For 9 crystals that contain selenium, the band gap and Young's modulus were calculated with PBEsol using the unnamed plane-wave code. The results are tabulated below.

| crystal | structure | band gap (eV) | Young's modulus (GPa) |
|---|---|---|---|
| NaLiAl2Se4 | C222_1 | 2.5 | 23.84 |
| K2SeS2 | Cmc2_1 | 1.0 | 31.58 |
| Li2ZnSiSe2S2 | C2 | 2.2 | 49.89 |
| Zn2CdSe3 | P6_3mc | 0.8 | 58.75 |
| PdSe | rock salt | 0.0 | 69.44 |
| Mg6Te5Se | C2/m | 0.5 | 84.05 |
| GaCuSeS | Cc | 0.5 | 90.02 |
| PtSe2 | Pa-3 | 0.0 | 104.06 |
| IrSnSe | P2_1/c | 0.5 | 193.90 |

A larger band gap tended to go with a lower Young's modulus in this table. One case ran the other way: IrSnSe, with the larger band gap (0.5 eV against 0.0 eV for PdSe), had a Young's modulus of 193.90 GPa, higher than the 69.44 GPa of PdSe. The Young's modulus was highest for IrSnSe (193.90 GPa) and lowest for NaLiAl2Se4 (23.84 GPa). PBEsol usually underestimates band gaps compared with measurement.